We look at 11 crystals of space group R3m that contain phosphorus. The table gives their elastic constant C33 and volume per atom. The values were calculated in MACE 0.3.16 with MACE-MPA-0.

```json
[
  {"crystal": "In2SbP", "C33 (GPa)": 74.43, "volume per atom (Å³)": 31.203},
  {"crystal": "Al2Ga2Sb3P", "C33 (GPa)": 106.31, "volume per atom (Å³)": 27.586},
  {"crystal": "In5P4N", "C33 (GPa)": 129.64, "volume per atom (Å³)": 24.401},
  {"crystal": "Al7Sb3P4", "C33 (GPa)": 132.35, "volume per atom (Å³)": 24.134},
  {"crystal": "Ga3In2P5", "C33 (GPa)": 137.31, "volume per atom (Å³)": 23.220},
  {"crystal": "Ga5AsP4", "C33 (GPa)": 146.76, "volume per atom (Å³)": 21.409},
  {"crystal": "AlGa4P5", "C33 (GPa)": 152.55, "volume per atom (Å³)": 20.864},
  {"crystal": "Al8As4P3N", "C33 (GPa)": 151.61, "volume per atom (Å³)": 20.334},
  {"crystal": "Ga5P4N", "C33 (GPa)": 160.26, "volume per atom (Å³)": 19.008},
  {"crystal": "AlGa4P2N3", "C33 (GPa)": 249.76, "volume per atom (Å³)": 14.690},
  {"crystal": "AlB3P2N2", "C33 (GPa)": 345.79, "volume per atom (Å³)": 9.869}
]
```

The elastic constant C33 ranges from 74.43 GPa for In2SbP to 345.79 GPa for AlB3P2N2. As a rule, the elastic constant C33 is lower in the crystals whose volume per atom is larger. The rule is not strict. Compare AlGa4P5 and Al8As4P3N. The volume per atom is larger for AlGa4P5, 20.864 Å³ against 20.334 Å³. Still, the elastic constant C33 of AlGa4P5 is higher, 152.55 GPa against 151.61 GPa. On average, the elastic constant C33 is 207.41 GPa for the crystals that contain nitrogen, of which there are 5. It is 124.95 GPa for the rest.